Listed below are 16 crystals of space group I-4m2 with their maximum zone-centre phonon frequency without LO shift, lattice parameter a and basal-plane product of resistivity and mean free path. All values were calculated with PBEsol, using VASP.

| crystal | max. phonon at Γ, no LO shift (cm⁻¹) | a (Å) | basal-plane product of resistivity and mean free path (×10⁻¹⁶ Ω m²) |
|---|---|---|---|
| Ti2Mo2CN | 759.9 | 4.20 | 10.7 |
| Ta2Mo2CN | 682.7 | 4.34 | 12.6 |
| TiPtRuSi2 | 584.8 | 3.90 | 15.3 |
| HfPtRuSi2 | 578.3 | 3.93 | 16.3 |
| ZrPtRuSi2 | 552.3 | 3.94 | 16.2 |
| HfNiRuSi2 | 549.6 | 3.78 | 15.9 |
| TiAl2Ir | 375.0 | 3.89 | 25.1 |
| TiNbAl2 | 355.1 | 3.85 | 15.6 |
| BaMgSi3 | 334.2 | 4.44 | 18.6 |
| BaMgAl3 | 323.1 | 4.57 | 19.0 |
| AlCu2Pt | 291.1 | 3.74 | 11.2 |
| Cu2AgRu | 240.5 | 3.74 | 13.7 |
| SrCuAuGe2 | 216.4 | 4.34 | 16.3 |
| SrCuPdGe2 | 214.6 | 4.31 | 12.5 |
| InAu2Pd | 159.6 | 4.11 | 9.7 |
| InAgAu2 | 146.1 | 4.08 | 10.0 |

The basal-plane product of resistivity and mean free path and the maximum zone-centre phonon frequency without LO shift appear unrelated across this table. The basal-plane product of resistivity and mean free path increases step by step in TiPtRuSi2 15.3 ×10⁻¹⁶ Ω m², ZrPtRuSi2 16.2 ×10⁻¹⁶ Ω m², HfPtRuSi2 16.3 ×10⁻¹⁶ Ω m², a series in which one element descends one group. Not all of these crystals need be possible to make. Some of them exist only on paper, and calculations like these cannot tell which.